### Calculated density, mean nearest-neighbour distance and formation energy of crystals that contain phosphorus

SevenNet calculations at the SevenNet-l3i5 level were carried out for 11 crystals that contain phosphorus, and the resulting density, mean nearest-neighbour distance and formation energy are tabulated below. Mean atomic masses are obtained from the formulas alone and were not calculated.

```
crystal          structure  density (g/cm³)  mean nearest-neighbour distance (Å)  formation energy (eV/atom)  mean atomic mass (u)
RbKIn2B2P4H2O18         P1            3.412                                 1.58                     -2.1145                    26
HfMoP2               P-3m1            8.428                                 2.53                     -0.8986                    84
Li3PSe2S2          P-42_1m            2.607                                 2.29                     -0.8448                    34
Al3InAs2P2            Fmm2            3.608                                 2.44                     -0.4886                    51
AlGa2As2P             Imm2            4.252                                 2.42                     -0.4397                    58
AlGaIn2P4            P-4m2            3.970                                 2.45                     -0.3762                    56
Ga4PN3                  Pm            5.408                                 2.01                     -0.2516                    44
Ga4In2Sb3As2P           Pm            5.192                                 2.56                     -0.2056                    88
W3P2N                P-62c           13.715                                 2.35                     -0.1909                   105
GaIn3Sb2P2            Fmm2            5.047                                 2.57                     -0.1862                    90
GaIn4As4P             I4mm            6.222                                 2.70                     -0.0432                    86
```

Where the mean atomic mass is higher, the mean nearest-neighbour distance is, as a rule, larger too. Against this trend, the mean nearest-neighbour distance of W3P2N (2.35 Å) is smaller than that of HfMoP2 (2.53 Å), even though the mean atomic mass of W3P2N (105 u) is higher than that of HfMoP2 (84 u). Among the crystals listed, GaIn4As4P has the largest mean nearest-neighbour distance, at 2.70 Å, and RbKIn2B2P4H2O18 the smallest, at 1.58 Å.